Each row of the table is one of 9 films that contain palladium. The columns hold density of states near the Fermi level, surface energy and work function. These were obtained from calculations with PBE in CP2K.

```
crystal           crystal structure    film  DOS within 0.2 eV of the Fermi level (states/eV per atom)  surface energy (J/m²)  work function (eV)
PdSn(100)                      Pnma   9.3 Å                                                       0.42                    1.1               4.300
PdPtSiGe(100)                Pmn2_1   5.4 Å                                                       0.47                    1.3               4.535
AuPd(11-20)                    R-3m   7.2 Å                                                       0.79                    1.3               4.904
TaPd3(100)                   I4/mmm   7.9 Å                                                       0.84                    2.1               4.705
CoPdSi2(100)                   P2_1   9.3 Å                                                       0.45                    0.9               4.665
Ti3CoPd2Ge3(110)               Amm2   7.1 Å                                                       0.72                    1.8               4.164
PdSe2(001)                     Pa-3   9.3 Å                                                       0.47                    0.2               4.843
NiPdGe(100)                  P4/nmm   7.3 Å                                                       0.47                    1.5               4.582
In3Pd2(10-10)                 P-3m1  12.0 Å                                                       0.40                    1.0               4.312
```

The density of states near the Fermi level ranges from 0.40 states/eV per atom for In3Pd2(10-10) to 0.84 states/eV per atom for TaPd3(100). In this table, a higher surface energy tends to go with a higher density of states near the Fermi level. The tendency has exceptions. PdSn(100) and PdSe2(001) are an example of an exception. Although the surface energy of PdSn(100) is higher, at 1.1 J/m² against 0.2 J/m², its density of states near the Fermi level is lower, at 0.42 states/eV per atom against 0.47 states/eV per atom.